I ran HSE06 calculations in VASP 6.6.1 for 13 crystals of three elements, and the table gives the density and band gap that came out of them. I did not calculate the mean atomic mass. It comes directly from the chemical formula.

| crystal | structure | mean atomic mass (u) | density (g/cm³) | band gap (eV) |
|---|---|---|---|---|
| TiSi3O8 | P3m1 | 22 | 1.9 | 6.128 |
| Li2CO3 | P6_3/mcm | 12 | 2.5 | 5.818 |
| SnSiO4 | P321 | 35 | 3.0 | 4.104 |
| SiC3N4 | Pm | 15 | 3.4 | 2.640 |
| GeSnO4 | I-4 | 43 | 3.6 | 4.712 |
| Zn6TeS5 | P31m | 57 | 4.4 | 2.817 |
| AlAgS2 | P3m1 | 50 | 4.5 | 2.858 |
| CdCN2 | R-3m | 38 | 4.7 | 3.645 |
| GeSiO3 | cubic perovskite | 30 | 5.4 | 3.514 |
| SrCu2O2 | I4_1/amd | 49 | 5.5 | 3.265 |
| Ba3CdO4 | Amm2 | 74 | 6.1 | 1.564 |
| SnSiO3 | R3m | 39 | 6.5 | 1.838 |
| SiPbO3 | cubic perovskite | 57 | 9.3 | 2.826 |

- As a tendency, the band gap falls as the density rises in this table.
- Compare GeSiO3 with SiC3N4. Although GeSiO3 has the higher density, 5.4 g/cm³ against 3.4 g/cm³, its band gap of 3.514 eV is larger than that of SiC3N4, 2.640 eV.
- The largest band gap in the table belongs to TiSi3O8, at 6.128 eV, and the smallest to Ba3CdO4, at 1.564 eV.